### Gap between filled and empty levels, change in volume per atom and distance to the site's neighbours of selenium-doped crystals that contain oxygen

For 14 selenium-doped crystals that contain oxygen, the gap between filled and empty levels, change in volume per atom and distance to the site's neighbours given here were calculated with r2SCAN, using the unnamed code.

| crystal | crystal structure | defect | gap between filled and empty levels (eV) | change in volume (%) | mean distance to neighbours (Å) |
|---|---|---|---|---|---|
| Ba3ZnN2O | P4/mmm | Se-doped, cell of 28 atoms | 0.00 | 4.7 | 2.22 |
| ZnAl2O4 | spinel | Se-doped, cell of 56 atoms | 0.00 | 2.1 | 2.16 |
| SnO2 | P4_2/mnm | Se-doped, cell of 24 atoms | 0.83 | 6.0 | 2.46 |
| KNbO3 | P4mm | Se-doped, cell of 40 atoms | 1.04 | 4.6 | 2.42 |
| YVO4 | I4_1/a | Se-doped, cell of 24 atoms | 1.52 | 6.3 | 2.27 |
| CuScO2 | P6_3/mmc | Se-doped, cell of 32 atoms | 2.03 | 2.0 | 2.26 |
| TaBiO4 | P-1 | Se-doped, cell of 24 atoms | 2.35 | 5.5 | 2.55 |
| YGaO3 | P6_3cm | Se-doped, cell of 30 atoms | 2.77 | 5.3 | 2.28 |
| NbAlO4 | C2/m | Se-doped, cell of 48 atoms | 2.78 | 3.1 | 2.28 |
| Mg2SiO4 | spinel | Se-doped, cell of 28 atoms | 2.92 | 8.1 | 2.13 |
| Y2O3 | Ia-3 | Se-doped, cell of 40 atoms | 3.62 | 2.9 | 2.68 |
| SrAl4O7 | C2/c | Se-doped, cell of 24 atoms | 3.86 | 5.0 | 2.37 |
| SiO2 | I-42d | Se-doped, cell of 24 atoms | 4.78 | 4.2 | 2.24 |
| Li2O | Pnma | Se-doped, cell of 48 atoms | 5.74 | 8.0 | 2.34 |

A similar change in volume per atom does not mean a similar gap between filled and empty levels here: Se-doped Mg2SiO4 and Se-doped Li2O have changes in volume per atom of 8.1 % and 8.0 %, but gaps between filled and empty levels of 2.92 eV and 5.74 eV. The gap between filled and empty levels does not follow the change in volume per atom in any clear way here.